All elastic constant C11 and mean nearest-neighbour distance values for the 8 crystals of three elements below were calculated in UPET 0.3.1 at the PET-OMAD-S level.

| crystal | structure | C11 (GPa) | mean nearest-neighbour distance (Å) |
|---|---|---|---|
| AlCuRu | half-Heusler | 179 | 2.427 |
| KInBr2 | P-3m1 | 21 | 3.267 |
| InAg6Pb | P4/mmm | 101 | 2.926 |
| LiInS2 | I-42d | 48 | 2.429 |
| LiGa2Pd | Heusler | 93 | 2.633 |
| Be5CdSe6 | P3m1 | 117 | 2.250 |
| ZnHg3Se4 | P3m1 | 71 | 2.573 |
| InB4Sb5 | R3m | 137 | 2.338 |

At one end of the range stands AlCuRu, whose elastic constant C11 of 179 GPa is the highest in the table, and at the other end KInBr2, with 21 GPa. In general, a higher elastic constant C11 goes along with a smaller mean nearest-neighbour distance in this set.

This is not without exceptions. InAg6Pb, whose elastic constant C11 of 101 GPa is higher than that of LiInS2 (48 GPa), has a mean nearest-neighbour distance of 2.926 Å, which is larger than the 2.429 Å of LiInS2. Another case of this kind is found in AlCuRu and Be5CdSe6. At 179 GPa, the elastic constant C11 of AlCuRu is higher than the 117 GPa of Be5CdSe6, but the mean nearest-neighbour distance of AlCuRu, 2.427 Å, is larger than the 2.250 Å of Be5CdSe6.